### Computed band gaps for crystals of space group P3m1

The table holds 6 crystals of space group P3m1. It lists their band gaps. VASP was used to compute these with QSGW. All structures had been relaxed with PBEsol before this step. Unlike the other values, the mean atomic mass is not computed. It comes from the formula alone.

| crystal | mean atomic mass (u) | band gap (eV) |
|---|---|---|
| AlBN2 | 16.45 | 6.47 |
| GaBN2 | 27.14 | 5.56 |
| Al3AsP2 | 36.30 | 2.35 |
| InBN2 | 38.41 | 2.26 |
| Ga3AsP2 | 57.67 | 2.14 |
| In3AsP2 | 80.22 | 1.19 |

The band gap ranges from 1.19 eV to 6.47 eV. The low end is In3AsP2. The high end is AlBN2. By mean atomic mass and by band gap, the crystals line up in opposite ways. There is no exception in this table. Among the crystals here, 3 contain boron. For these, the band gap averages 4.76 eV. For all others it averages 1.89 eV. The series AlBN2 6.47 eV, GaBN2 5.56 eV, InBN2 2.26 eV replaces one element by the next in its group. Each step lowers the band gap.